This table summarizes maximum gap near the Fermi level and maximum atomic spin moment of 7 point defects in crystals that contain nitrogen, as computed at the r2SCAN+D4 level with VASP 6.6.1. The structures used here come from relaxations with PBE.

| crystal | crystal structure | defect | max. gap near the Fermi level (eV) | max. spin moment of an atom (μB) |
|---|---|---|---|---|
| Al3Ga2InN6 | P3m1 | Al interstitial, cell of 49 atoms | 0.59 | 0.12 |
| SiC2N4 | Pn-3m | Al-doped, cell of 28 atoms | 3.40 | 0.22 |
| Li3N | P6/mmm | C-doped, +1% biaxial strain in the (0001) plane, cell of 32 atoms | 0.76 | 0.36 |
| Si3N4 | I-43d | C-doped, cell of 28 atoms | 2.37 | 0.39 |
| Ga3AlN4 | P-43m | Ga vacancy, cell of 31 atoms | 1.29 | 0.47 |
| Ga5InN6 | Pm | Ga vacancy (site 2 of 5), cell of 23 atoms | 0.38 | 0.53 |
| Si2N2O | Cmc2_1 | Si vacancy, cell of 29 atoms | 3.93 | 0.64 |

Within this table, maximum atomic spin moment gives little indication of maximum gap near the Fermi level. Across the set, maximum atomic spin moment spans 0.12 μB (the Al interstitial in Al3Ga2InN6) to 0.64 μB (the Si vacancy in Si2N2O).